UPET calculations with PET-OMat-S give the lattice parameter a and elastic constant C44 of the 13 crystals with the zinc-blende structure listed here.

| crystal | a (Å) | C44 (GPa) |
|---|---|---|
| GaN | 4.5479 | 146.2 |
| ScN | 4.8953 | 71.1 |
| BeSe | 5.1795 | 65.7 |
| SiGe | 5.6002 | 65.2 |
| AlP | 5.5081 | 61.0 |
| CoN | 4.2492 | 36.6 |
| NiN | 4.3167 | 28.9 |
| GePb | 6.4494 | 26.6 |
| HgS | 5.9985 | 26.0 |
| HgSe | 6.2707 | 22.0 |
| CuI | 6.0618 | 18.6 |
| SnPb | 6.8519 | 15.0 |
| InBi | 6.8634 | 14.7 |

- The elastic constant C44 is highest for GaN, at 146.2 GPa, and lowest for InBi, at 14.7 GPa.
- A higher elastic constant C44 tends to go with a smaller lattice parameter a.
- An exception is ScN: its elastic constant C44 is higher than that of CoN (71.1 GPa against 36.6 GPa), yet its lattice parameter a is larger (4.8953 Å against 4.2492 Å).